The table lists the transverse speed of sound, bulk modulus, mean nearest-neighbour distance and minimum direct gap of 13 crystals of two elements, calculated with MS2 in GPAW 26.7.0.

```
crystal	structure	transverse speed of sound (km/s)	bulk modulus (GPa)	mean nearest-neighbour distance (Å)	minimum direct gap (eV)
PbTe	rock salt	1.82	43.7	3.2172	0.6
PbSe	rock salt	1.89	52.5	3.0612	0.3
PbS	rock salt	2.05	59.4	2.9687	0.4
CdTe	wurtzite	1.54	40.6	2.8104	1.1
AgCl	rock salt	1.10	49.7	2.7698	3.3
Mg2Ge	antifluorite	3.84	55.1	2.7586	1.5
AlSb	zinc blende	2.78	57.6	2.6688	2.3
GaSb	zinc blende	2.43	54.8	2.6459	0.4
CdSe	wurtzite	1.61	51.4	2.6444	1.0
InP	zinc blende	2.66	69.8	2.5531	1.0
GaAs	zinc blende	2.92	74.2	2.4625	0.8
ZnO	rock salt	3.21	191.4	2.1356	2.4
MgO	rock salt	6.04	165.2	2.1060	5.2
```

Bulk modulus and transverse speed of sound are positively correlated in this set: crystals whose bulk modulus is higher mostly have a higher transverse speed of sound. One exception concerns InP and Mg2Ge. The bulk modulus is higher for InP (69.8 GPa) than for Mg2Ge (55.1 GPa), whereas the transverse speed of sound is lower for InP (2.66 km/s) than for Mg2Ge (3.84 km/s). Replacing one element successively by those below it in its group lowers the transverse speed of sound at each step (PbS 2.05 km/s, PbSe 1.89 km/s, PbTe 1.82 km/s).